Computed shear modulus, effective electron mass, volume per atom and bulk modulus of selected crystals that contain lithium

Listed here are 10 crystals that contain lithium together with their shear modulus, effective electron mass, volume per atom and bulk modulus, each obtained from a PBEsol calculation in the unnamed plane-wave code.

| crystal | structure | shear modulus (GPa) | electron mass (mₑ) | volume per atom (Å³) | bulk modulus (GPa) |
|---|---|---|---|---|---|
| LiTa2CuO6 | R-3 | 74.1 | 0.61 | 10.75 | 192.45 |
| Sr3LiAsO6 | R-3c | 59.6 | 0.45 | 12.85 | 108.53 |
| Li2CdSiO4 | Pmn2_1 | 40.1 | 0.41 | 10.96 | 86.37 |
| Li4Cd2SiGeO8 | Pm | 37.5 | 0.38 | 11.29 | 83.06 |
| Li2PbO2 | P2_12_12_1 | 21.3 | 0.47 | 13.28 | 39.88 |
| LiScO2 | P4_12_12 | 20.0 | 0.61 | 12.75 | 69.41 |
| Li6CdBr8 | Fm-3m | 15.7 | 0.35 | 21.65 | 25.41 |
| Li4Cd2GeSnS8 | Pm | 15.4 | 0.26 | 21.62 | 40.09 |
| LiIn2AgTe4 | I-4 | 12.2 | 0.10 | 32.65 | 33.40 |
| Cs2LiGaHF5 | Cm | 10.2 | 1.18 | 16.74 | 23.62 |

- The volume per atom ranges from 10.75 Å³ for LiTa2CuO6 to 32.65 Å³ for LiIn2AgTe4.
- As a rule, though with some exceptions, the crystals with the larger volumes per atom have the lower bulk moduli.
- For Sr3LiAsO6 (volume per atom 12.85 Å³, bulk modulus 108.53 GPa) and Li4Cd2SiGeO8 (volume per atom 11.29 Å³, bulk modulus 83.06 GPa), the tendency fails: the larger volume per atom belongs to Sr3LiAsO6, yet its bulk modulus is higher.
- Although their volumes per atom are close (10.75 Å³ for LiTa2CuO6, 10.96 Å³ for Li2CdSiO4), the bulk moduli of LiTa2CuO6 and Li2CdSiO4 differ clearly: 192.45 GPa against 86.37 GPa.
- The 6 crystals that contain oxygen have a mean volume per atom of 11.98 Å³, and the others one of 23.16 Å³.